# The minimum optical phonon frequency and volume per atom of crystals of two elements

Calculations with SevenNet-l3i5 in SevenNet 0.13.0 provide the minimum optical phonon frequency and volume per atom of 11 crystals of two elements, which are set out in the table below.

| crystal | min. optical phonon at Γ (cm⁻¹) | volume per atom (Å³) |
|---|---|---|
| Ni2Cu3 (C2/m) | 126.37 | 11.31 |
| RbO (Immm) | 81.26 | 23.36 |
| Al5In2 (I4/mmm) | -34.93 | 19.52 |
| ZnP4 (P2_1/c) | -81.89 | 18.64 |
| Ge4Sn (I-4m2) | 37.96 | 25.82 |
| Ni5Pd (P-6m2) | 59.99 | 11.74 |
| Si3C5 (P-43m) | 363.45 | 9.37 |
| Gd2O3 (P-3m1) | 97.43 | 14.50 |
| V3Si (Fm-3m) | 186.34 | 12.99 |
| Ag3W4 (Fmm2) | -48.60 | 16.81 |
| Al4Co (R-3m) | 59.24 | 14.98 |

Within this set, Ge4Sn has the largest volume per atom, at 25.82 Å³, whereas Si3C5 has the smallest volume per atom, at 9.37 Å³. In most cases, a crystal whose minimum optical phonon frequency is higher than that of another has the smaller volume per atom of the two, though some pairs depart from this pattern. RbO runs against this tendency: its minimum optical phonon frequency of 81.26 cm⁻¹ is higher than that of Ag3W4 (-48.60 cm⁻¹), yet its volume per atom, 23.36 Å³, is larger than the 16.81 Å³ found for Ag3W4. Where the table of phonon frequencies contains a negative value, this stands for an imaginary frequency. A structure with such a mode is not stable in the form in which it was calculated.